The distance to the site's neighbours and change in volume per atom shown below for 12 point defects in crystals that contain germanium were calculated with MACE-MPA-0, with every run done in MACE 0.3.16.

| crystal | crystal structure | defect | mean distance to neighbours (Å) | change in volume (%) |
|---|---|---|---|---|
| Zn4Si3GeN8 | P-4 | Mg-doped, cell of 32 atoms | 2.083 | 0.38 |
| Si4GeC3 | Cm | 16.7% As | 2.332 | 8.07 |
| Si7Ge | P-43m | P-doped, cell of 32 atoms | 2.363 | -0.81 |
| Si2Ge | P3m1 | 12.5% P | 2.364 | -1.52 |
| LaCu2Ge2 | I4/mmm | 10% Si | 2.415 | -0.68 |
| Si2Ge3Sn | Cm | Ga-doped, cell of 24 atoms | 2.444 | -1.91 |
| BaScGeH | P-6m2 | La-doped, cell of 32 atoms | 2.526 | -2.84 |
| CrWSi2Ge2 | Amm2 | Ni-doped, cell of 36 atoms | 2.617 | 0.19 |
| Pt8Si7Ge | Pm | 14.3% As | 2.709 | 1.89 |
| Si3Ge2SnC2 | Pmm2 | 25% Bi, +3% biaxial strain in the (001) plane | 2.722 | 4.03 |
| Ge4Te3Se | Pmc2_1 | 6.25% Sb | 2.728 | 0.93 |
| Ti2Pt2SiGe | R3m | V-doped, −0.8% biaxial strain in the (0001) plane, cell of 24 atoms | 2.785 | -0.43 |

V-doped Ti2Pt2SiGe has the largest distance to the site's neighbours in the set, at 2.785 Å, while the smallest distance to the site's neighbours belongs to Mg-doped Zn4Si3GeN8, at 2.083 Å. Set against the change in volume per atom, the distance to the site's neighbours of these crystals shows no evident trend.